### Crystals of three elements: calculated effective electron mass, effective hole mass and mean nearest-neighbour distance

The values of effective electron mass, effective hole mass and mean nearest-neighbour distance below were calculated, not measured. They cover 11 crystals of three elements and were obtained with r2SCAN in the unnamed code.

| crystal | structure | electron mass (mₑ) | hole mass (mₑ) | mean nearest-neighbour distance (Å) |
|---|---|---|---|---|
| Al2Ga3Sb5 | R3m | 0.06 | 0.11 | 2.6598 |
| Zn3CdTe4 | P6_3mc | 0.11 | 0.27 | 2.6732 |
| Al2AsP | Ima2 | 0.30 | 0.31 | 2.3966 |
| B6PN5 | Cm | 0.44 | 0.33 | 1.5982 |
| Mg6Sb3As | R-3m | 0.26 | 0.39 | 2.7370 |
| Tl4Se3S | Fmm2 | 0.24 | 0.49 | 2.8434 |
| TiAl2Ru | F-43m | 0.44 | 0.59 | 2.6487 |
| TaCu3Se4 | P-43m | 1.06 | 0.65 | 2.4453 |
| Zr4HfO10 | R-3m | 0.94 | 0.72 | 2.1974 |
| HfGeO4 | P2_1/c | 0.45 | 1.91 | 1.9164 |
| ZnSiO3 | R3c | 0.34 | 1.98 | 1.8168 |

Crystals with a larger effective hole mass mostly have a larger effective electron mass as well. ZnSiO3 and TaCu3Se4 go against the tendency. The effective hole mass is larger for ZnSiO3, at 1.98 mₑ against 0.65 mₑ. Its effective electron mass is still smaller, at 0.34 mₑ against 1.06 mₑ. For the 3 crystals that contain oxygen, the mean effective hole mass is 1.54 mₑ. For the rest it is 0.39 mₑ. For the effective hole mass, Al2Ga3Sb5 marks the low end of the table and ZnSiO3 the high end.